# Crystals that contain molybdenum: density and volume per atom

Using LAMMPS with EAM, the density and volume per atom were calculated for 8 crystals that contain molybdenum, and the results are collected below. The mean atomic mass is not a calculated result but follows directly from the chemical formula.

| crystal | mean atomic mass (u) | density (g/cm³) | volume per atom (Å³) |
|---|---|---|---|
| CoMo (R-3m) | 77 | 9.16 | 14.03 |
| Ag6Mo (Fm-3m) | 106 | 9.26 | 19.04 |
| TaMo3 (P4/mmm) | 117 | 12.08 | 16.11 |
| WMo (P2_1/m) | 140 | 14.66 | 15.84 |
| PtMo (CsCl type) | 146 | 15.24 | 15.86 |
| Ta5Mo3 (R32) | 149 | 14.27 | 17.35 |
| Ta3Mo (P2/m) | 160 | 15.32 | 17.31 |
| W4Mo (I4/mmm) | 166 | 17.39 | 15.87 |

Comparing volume per atom with mean atomic mass across the table reveals no clear trend.